Using Quantum ESPRESSO 7.5 with PBEsol, I calculated the density of states near the Fermi level, density and lattice parameter c of 18 crystals with the hcp structure, and these are the values.

```
crystal  DOS within 0.2 eV of the Fermi level (states/eV per atom)  density (g/cm³)  c (Å)
Au                                                            0.30             19.2   4.80
W                                                             0.99             19.0   4.89
Ta                                                            1.23             16.6   5.08
Rh                                                            1.62             12.6   4.33
Tl                                                            0.41             11.8   5.42
Bi                                                            0.60             11.5   5.76
Ag                                                            0.29             10.8   4.69
Co                                                            0.83              9.4   3.97
Cu                                                            0.33              9.4   4.15
Ni                                                            1.95              9.4   4.02
Nb                                                            1.33              8.6   5.18
Sb                                                            0.66              7.7   5.22
In                                                            0.47              7.4   5.42
Ge                                                            0.42              6.6   5.00
Ba                                                            1.55              4.0   7.08
Al                                                            0.41              2.8   4.72
Be                                                            0.06              1.9   3.56
Ca                                                            1.18              1.6   6.36
```

Of all entries, Au shows the highest density, at 19.2 g/cm³, while the lowest density belongs to Ca, at 1.6 g/cm³. I find no clear link between the lattice parameter c and the density in this set. The lattice parameter c hardly separates Ta (5.08 Å) from Ge (5.00 Å), but the density does, at 16.6 g/cm³ and 6.6 g/cm³.